Films with (11-20) faces compared by electron affinity, ionisation energy and band gap

Here are 11 films with (11-20) faces, each with its electron affinity, ionisation energy and band gap as calculated by PBEsol. The calculations were run in SIESTA.

```
crystal           crystal structure             film  electron affinity (eV)  ionisation energy (eV)  band gap (eV)
Ge(11-20)                  P6_3/mmc  4.1 Å, H-capped                   2.491                    5.33          2.841
Ge3Sn(11-20)                   P3m1  4.2 Å, H-capped                   2.619                    5.30          2.686
Zn4Se3S(11-20)                  R3m            3.9 Å                   2.778                    5.85          3.072
CaZn2Sb2(11-20)               P-3m1            4.4 Å                   3.065                    4.53          1.467
SiGe2Sn(11-20)                 P3m1  6.2 Å, H-capped                   3.099                    4.96          1.861
CaZnCdSb2(11-20)               P3m1            9.1 Å                   3.119                    3.97          0.853
Si3Ge(11-20)                    R3m  9.7 Å, H-capped                   3.586                    4.54          0.952
SnGeSiC(11-20)                 P3m1            7.4 Å                   4.235                    4.54          0.306
GaAlAs2(11-20)                  R3m           10.1 Å                   4.362                    5.10          0.740
AlB4As5(11-20)                  R3m            7.0 Å                   4.594                    5.12          0.528
ZnCdO2(11-20)                  P3m1           16.8 Å                   4.955                    5.44          0.483
```

- There is a general tendency in the table for a larger electron affinity to go along with a smaller band gap.
- One exception is AlB4As5(11-20). Its electron affinity of 4.594 eV is larger than the 4.235 eV of SnGeSiC(11-20), but its band gap, at 0.528 eV, is larger than that of SnGeSiC(11-20), at 0.306 eV.
- No crystal here exceeds Zn4Se3S(11-20) in band gap, which reaches 3.072 eV, and none falls below SnGeSiC(11-20), at 0.306 eV.